Calculated net spin moment per atom outside the frozen 4f shells and formation energy of crystals that contain calcium

We calculated the net spin moment per atom outside the frozen 4f shells and formation energy of 10 crystals that contain calcium with PBE, using VASP 6.6.1, and collected the results in the table below. Unlike the other columns, the mean atomic mass is simply worked out from the formula.

```
crystal               net moment per atom, without frozen 4f (μB)  mean atomic mass (u)  formation energy (eV/atom)
CaTbFe (Pnma)                                                0.00                    85                        0.09
Ca2SmZn9Fe6 (P6/mmm)                                         0.64                    64                       -0.02
Ca2ErGa7Fe2 (R-3m)                                           0.00                    71                       -0.34
Ca5Sm2Fe4Sn13 (P4/m)                                         0.29                    94                       -0.38
Ca3Er2Ni17Ge8 (Amm2)                                         0.00                    68                       -0.46
Ca6TbFe4Sb13 (P4/m)                                          0.00                    92                       -0.48
CaSmCo3As2 (Pmma)                                            0.11                    74                       -0.53
Ca2Sm2Ni4Si3 (Cmcm)                                          0.00                    64                       -0.59
CaDyCo3As4 (I4/mmm)                                          0.07                    75                       -0.66
Ca2DyCoSb3 (Pnma)                                            0.28                    95                       -0.71
```

Among the 4 crystals that contain samarium, the mean net spin moment per atom outside the frozen 4f shells comes to 0.26 μB. The other crystals reach a mean of 0.06 μB. For this set of crystals, knowing the mean atomic mass tells us little about the net spin moment per atom outside the frozen 4f shells.

Keep in mind that these calculations say nothing about whether each crystal can actually be made. Some are known only on paper.